Here we have 10 crystals with the spinel structure that contain oxygen. For each one the table gives the lattice parameter a and net spin moment per atom. These are calculated values, from PBE+U runs in VASP 6.6.1.

| crystal | a (Å) | net moment per atom (μB) |
|---|---|---|
| MnTl2O4 | 9.451 | 0.00 |
| MnIn2O4 | 9.172 | 0.00 |
| MnPt2O4 | 9.021 | 0.53 |
| Mn2AgO4 | 8.800 | 1.00 |
| Cr2CdO4 | 8.768 | 0.86 |
| Ni2HgO4 | 8.723 | 0.29 |
| MnGa2O4 | 8.583 | 0.00 |
| Ti2CoO4 | 8.525 | 0.19 |
| MnAl2O4 | 8.300 | 0.00 |
| MgCo2O4 | 8.155 | 0.00 |

The lattice parameter a of Cr2CdO4 is 8.768 Å. That of Ni2HgO4 is 8.723 Å, almost the same. The net spin moment per atom values are 0.86 μB and 0.29 μB. These differ clearly. Look at the lattice parameter a and net spin moment per atom columns side by side. No clear trend appears in this set.